### Films with (001) faces: surface energy, mean nearest-neighbour distance and work function

The surface energy, mean nearest-neighbour distance and work function below were calculated for 9 films with (001) faces with r2SCAN, using VASP.

| crystal | crystal structure | film | surface energy (J/m²) | mean nearest-neighbour distance (Å) | work function (eV) |
|---|---|---|---|---|---|
| In(001) | bcc | 11.2 Å | 0.4 | 3.20 | 3.916 |
| In3Ru(001) | P4_2/mnm | 10.8 Å | 1.4 | 2.68 | 4.359 |
| CoNiSi2(001) | P2_1 | 4.4 Å | 1.4 | 2.26 | 4.777 |
| TiAl2(001) | I4_1/amd | 6.0 Å | 1.7 | 2.73 | 4.339 |
| Ta3Si5Ge(001) | C2 | 6.6 Å | 2.5 | 2.59 | 4.241 |
| IrMo(001) | Pmma | 4.8 Å | 2.6 | 2.65 | 5.191 |
| RhRu2(001) | C2/m | 18.4 Å | 2.6 | 2.62 | 4.923 |
| Hf2TaC3(001) | Immm | 14.5 Å | 3.6 | 2.22 | 3.188 |
| ThB12(001) | Fm-3m | 7.6 Å | 3.7 | 1.76 | 4.961 |

- As surface energy rises, mean nearest-neighbour distance mostly falls.
- Against this tendency, the surface energy of IrMo(001) exceeds that of CoNiSi2(001) (2.6 J/m² against 1.4 J/m²), while its mean nearest-neighbour distance is larger: 2.65 Å against 2.26 Å.
- The mean nearest-neighbour distance is largest for In(001), at 3.20 Å, and smallest for ThB12(001), at 1.76 Å.